**Crystals that contain nickel: volume per atom and net spin moment per atom**

Below, the table shows the volume per atom and net spin moment per atom of 7 crystals that contain nickel, as we calculate them with RPBE in VASP.

| crystal | volume per atom (Å³) | net moment per atom (μB) |
|---|---|---|
| NiAg2Pd (Pmmm) | 16.0 | 0.121 |
| Fe2Co3Ni3 (P-4m2) | 11.4 | 1.524 |
| Co2Ni2Pt3Ru (P4mm) | 13.4 | 0.529 |
| FeNi2Pt (P3m1) | 13.0 | 1.116 |
| ScNi5 (P6/mmm) | 13.3 | 0.273 |
| FeNi4Ru3 (R-3m) | 12.5 | 0.601 |
| FeNi2Rh (P3m1) | 12.5 | 1.200 |

The net spin moment per atom and the volume per atom mostly move in opposite directions: a larger net spin moment per atom usually comes with a smaller volume per atom. Co2Ni2Pt3Ru does not follow this trend. Its net spin moment per atom is larger than that of ScNi5 (0.529 μB against 0.273 μB), but its volume per atom is larger (13.4 Å³ against 13.3 Å³). The net spin moment per atom ranges from 0.121 μB for NiAg2Pd up to 1.524 μB for Fe2Co3Ni3.